**Calculated formation energy, net spin moment per atom and volume per atom for crystals that contain selenium**

I ran PBE+D3(BJ) calculations in the unnamed code for 10 crystals that contain selenium, and the table gives their formation energy, net spin moment per atom and volume per atom.

```
crystal            formation energy (eV/atom)  net moment per atom (μB)  volume per atom (Å³)
VPtSe3S (P3m1)                         -0.530                       0.2                 19.40
V2W2Se7S (P3m1)                        -0.674                       0.1                 19.20
VSbSe4 (P-6m2)                         -0.260                       0.2                 22.25
ReW3Se2S6 (P3m1)                       -0.710                       0.0                 17.97
Ti2VSe2S4 (P3m1)                       -1.163                       0.1                 18.27
LaVTe2Se2 (P-6m2)                      -0.694                       0.3                 27.23
VMoTe2SeS (P3m1)                       -0.537                       0.1                 20.89
V2Se3S (P-3m1)                         -0.769                       0.3                 18.54
VBiSe2S2 (P3m1)                        -0.307                       0.1                 21.53
VMoSeS3 (P3m1)                         -0.931                       0.1                 17.56
```

The formation energy and the volume per atom tend to move together in this set: crystals with a higher formation energy usually have a larger volume per atom. Against this trend, VPtSe3S has a volume per atom of 19.40 Å³, which is smaller than the 27.23 Å³ of LaVTe2Se2, although its formation energy of -0.530 eV/atom is higher than the -0.694 eV/atom of LaVTe2Se2. Of the crystals in the table, VSbSe4 has the highest formation energy, at -0.260 eV/atom, and Ti2VSe2S4 has the lowest formation energy, at -1.163 eV/atom.